# Young's modulus, mean nearest-neighbour distance and maximum zone-centre phonon frequency without LO shift, calculated for crystals of space group I4/mmm

The table lists the Young's modulus, mean nearest-neighbour distance and maximum zone-centre phonon frequency without LO shift of 10 crystals of space group I4/mmm, calculated with EAM in LAMMPS.

| crystal | Young's modulus (GPa) | mean nearest-neighbour distance (Å) | max. phonon at Γ, no LO shift (cm⁻¹) |
|---|---|---|---|
| TaW2Mo2 | 316.14 | 2.75 | 216.1 |
| Ta2Mo5 | 272.00 | 2.76 | 232.8 |
| Ta2Mo3 | 250.22 | 2.76 | 211.9 |
| Al2CoNi | 225.96 | 2.46 | 374.7 |
| MgPd2Pt5 | 151.15 | 2.75 | 384.4 |
| FeCo4 | 142.72 | 2.51 | 293.2 |
| CoCu8 | 135.63 | 2.54 | 246.4 |
| Au5Pd3 | 99.96 | 2.83 | 164.7 |
| Ag3Au5 | 93.97 | 2.85 | 171.5 |
| Ni2Au | 85.84 | 2.52 | 221.1 |

On the whole, the maximum zone-centre phonon frequency without LO shift falls as the mean nearest-neighbour distance rises. Compare MgPd2Pt5 with Ni2Au: the mean nearest-neighbour distance is 2.75 Å against 2.52 Å, so larger for MgPd2Pt5, while the maximum zone-centre phonon frequency without LO shift of MgPd2Pt5 is higher, 384.4 cm⁻¹ against 221.1 cm⁻¹. Similarly, Ta2Mo5 has a larger mean nearest-neighbour distance than TaW2Mo2, at 2.76 Å compared with 2.75 Å, while its maximum zone-centre phonon frequency without LO shift is higher, at 232.8 cm⁻¹ compared with 216.1 cm⁻¹.